**Calculated band gap and density of crystals of space group P2_1/c**

PBEsol calculations performed in VASP provide the band gap and density of the 9 crystals of space group P2_1/c collected here. Of the quantities in the table, the mean atomic mass alone is fixed by the formula and is not a calculated result. Compared with measurement, band gaps from PBEsol are usually too small.

| crystal | band gap (eV) | mean atomic mass (u) | density (g/cm³) |
|---|---|---|---|
| ScOF | 4.5 | 26.7 | 3.90 |
| ZrS2 | 0.5 | 51.8 | 4.33 |
| CaGa2As2 | 0.9 | 65.9 | 4.95 |
| NbAlO4 | 1.7 | 30.6 | 5.42 |
| MgMnTe4 | 0.0 | 98.3 | 6.72 |
| HfZn2SiO6 | 3.3 | 43.3 | 7.43 |
| HfSnO4 | 2.5 | 60.2 | 8.12 |
| AuO | 0.2 | 106.5 | 12.20 |
| GaIr2Ge | 0.0 | 131.7 | 14.76 |

For the crystals that contain oxygen, 5 in number, the band gap averages 2.4 eV. The others average 0.3 eV. A higher mean atomic mass is, for most entries, accompanied by a smaller band gap. CaGa2As2 and ZrS2 run counter to this tendency. With 65.9 u, CaGa2As2 has a higher mean atomic mass than ZrS2 with 51.8 u, but a larger band gap: 0.9 eV compared with 0.5 eV.